# Crystals of space group Pnma and their calculated lattice parameter b, melting point and lattice parameter c

For 10 crystals of space group Pnma, the lattice parameter b, melting point and lattice parameter c given below were obtained from PBEsol calculations performed in VASP. A machine-learned potential gave a first melting point, which was then corrected to PBEsol.

| crystal | b (Å) | melting point (K) | c (Å) |
|---|---|---|---|
| AuSn | 3.572 | 587.27 | 5.549 |
| GaAu | 3.633 | 637.43 | 6.318 |
| AlAu | 3.518 | 869.05 | 6.267 |
| NiGe | 3.460 | 1112.67 | 5.726 |
| NiSi | 3.376 | 1258.24 | 5.506 |
| AlNi | 4.099 | 1276.03 | 4.951 |
| YNi | 4.068 | 1348.25 | 5.397 |
| ZrNi | 4.100 | 1503.56 | 5.039 |
| LaSi | 3.962 | 1648.99 | 5.983 |
| YPt | 4.488 | 1914.56 | 5.511 |

The data show a tendency for the melting point to be higher in crystals whose lattice parameter b is larger. The tendency does not hold for AuSn relative to NiSi: with 3.572 Å against 3.376 Å, AuSn has the larger lattice parameter b, but its melting point of 587.27 K is lower than that of NiSi, 1258.24 K. The mean melting point is 697.92 K among the 3 crystals that contain gold and 1437.47 K among the remainder.